# Calculated values of gap between filled and empty levels, maximum shift of a host atom and outward shift of the neighbours for point defects in crystals that contain sulfur

Calculations with optB88-vdW in CP2K 2026.2 supply the gap between filled and empty levels, maximum shift of a host atom and outward shift of the neighbours of 11 point defects in crystals that contain sulfur, and the table collects the results.

```
crystal,crystal structure,defect,gap between filled and empty levels (eV),max. shift of a host atom (Å),mean outward shift of neighbours (Å)
PdSeS,P2_1/c,"Pd-on-Se antisite, cell of 24 atoms",0.00,0.45,-0.12
PtSnSe2S2,P3m1,"Sn-on-S antisite (next to 3 Sn), cell of 24 atoms",0.00,0.14,0.07
WS2,P6_3/mmc,"W vacancy, cell of 23 atoms",0.00,0.09,0.01
WMoTeS3,P3m1,"Te-on-Mo antisite, cell of 24 atoms",0.00,0.31,0.23
TaReMo2S8,Pmm2,"Ta-on-Mo antisite (site 2 of 2), cell of 24 atoms",0.00,0.02,0.01
Zn2Hg2SeS3,P3m1,"S vacancy (next to 1 Hg and 3 Zn), cell of 31 atoms",0.02,1.73,-0.17
PtSnS4,P-3m1,"Pt vacancy, cell of 23 atoms",0.20,0.80,-0.14
ZrSnS4,P2/m,"Sn vacancy, cell of 23 atoms",0.21,0.87,-0.08
Pb3Se2S,Immm,"Se-on-Pb antisite (site 2 of 2), cell of 30 atoms",0.31,0.41,-0.12
Sb4Te2Se3S,Cm,"S-on-Se antisite (site 1 of 3), cell of 30 atoms",0.40,0.08,-0.04
SnS2,P6_3mc,"S vacancy (site 2 of 2), cell of 23 atoms",0.74,1.23,-0.07
```

The two ends of the table in maximum shift of a host atom are the S vacancy in Zn2Hg2SeS3, with 1.73 Å, and the Ta-on-Mo antisite in TaReMo2S8, with 0.02 Å, the former having the largest maximum shift of a host atom and the latter the smallest maximum shift of a host atom. On the whole, the outward shift of the neighbours and the maximum shift of a host atom move in opposite directions: where the outward shift of the neighbours is larger, the maximum shift of a host atom is mostly smaller, with some exceptions. A counterexample is provided by the Te-on-Mo antisite in WMoTeS3, whose outward shift of the neighbours of 0.23 Å is larger than the -0.04 Å of the S-on-Se antisite in Sb4Te2Se3S, while its maximum shift of a host atom (0.31 Å) is nevertheless larger than the 0.08 Å of the S-on-Se antisite in Sb4Te2Se3S. Another case runs against the tendency too. The outward shift of the neighbours of the S vacancy in SnS2 is larger than that of the Pd-on-Se antisite in PdSeS, -0.07 Å as against -0.12 Å, but the S vacancy in SnS2 shows a larger maximum shift of a host atom, 1.23 Å as opposed to 0.45 Å.